Table 1 gives calculated values of formation energies for 7 crystals that contain nitrogen. The calculations used PBEsol and were run in SIESTA 5.4.2. The mean atomic mass requires no calculation beyond the formula of each crystal.

```
crystal   structure  formation energy (eV/atom)  mean atomic mass (u)
Hf2SN2         Immm                      -2.000                 83.41
Ti4AlN3    P6_3/mmc                      -1.825                 32.56
In5As3N2        R3m                       0.029                 82.69
Y2ScAlN4        R3m                      -1.872                 38.22
InN       rock salt                      -0.013                 64.41
MgHf3N4       Pm-3m                      -2.040                 76.98
AlGa5N6          Cm                      -0.899                 38.30
```

Knowing the mean atomic mass of a crystal in this table says little about its formation energy.